Films with (11-20) faces: minimum direct gap, electron affinity and ionisation energy

The following table contains calculated values of minimum direct gap, electron affinity and ionisation energy for 12 films with (11-20) faces. The calculations were carried out in the unnamed code with HSE06. The crystal structures used here had been relaxed beforehand with a different method, r2SCAN.

```
crystal             crystal structure    film  minimum direct gap (eV)  electron affinity (eV)  ionisation energy (eV)
LiNbO2(11-20)                P6_3/mmc   4.3 Å                    0.692                    2.60                    3.23
CaRu2O6(11-20)                  P-31m   5.2 Å                    0.727                    4.60                    5.33
MgZn2N2(11-20)                  P-3m1   8.3 Å                    1.092                    4.03                    5.12
In4CdSb4S(11-20)                  R3m   6.8 Å                    1.123                    4.14                    5.09
CuGeAsSe(11-20)                   R3m   7.9 Å                    1.194                    4.61                    5.52
Si6GeC(11-20)                     R3m   3.7 Å                    1.297                    4.31                    5.39
Ga2InB2Sb5(11-20)                 R3m   4.1 Å                    1.745                    3.78                    5.42
HgGeS(11-20)                     P3m1   5.3 Å                    1.806                    4.01                    5.71
CuSiAsS(11-20)                    R3m   3.8 Å                    2.012                    3.83                    5.83
WO3(11-20)                     P6/mmm  12.4 Å                    2.229                    6.19                    8.05
MgZn2Cd2Te5(11-20)                R3m   8.9 Å                    2.554                    3.33                    5.88
Zn5Te4Se(11-20)                   R3m   8.5 Å                    2.675                    3.15                    5.82
```

The lowest ionisation energy in this set, 3.23 eV, belongs to LiNbO2(11-20), and the highest ionisation energy, 8.05 eV, belongs to WO3(11-20). As a rule, crystals with a larger minimum direct gap are seen to have a higher ionisation energy as well, although there are exceptions. Not all crystals follow the trend, as In4CdSb4S(11-20) and CaRu2O6(11-20) show. The minimum direct gap is larger for In4CdSb4S(11-20) (1.123 eV versus 0.727 eV), but the ionisation energy of In4CdSb4S(11-20), 5.09 eV, is lower than that of CaRu2O6(11-20), 5.33 eV.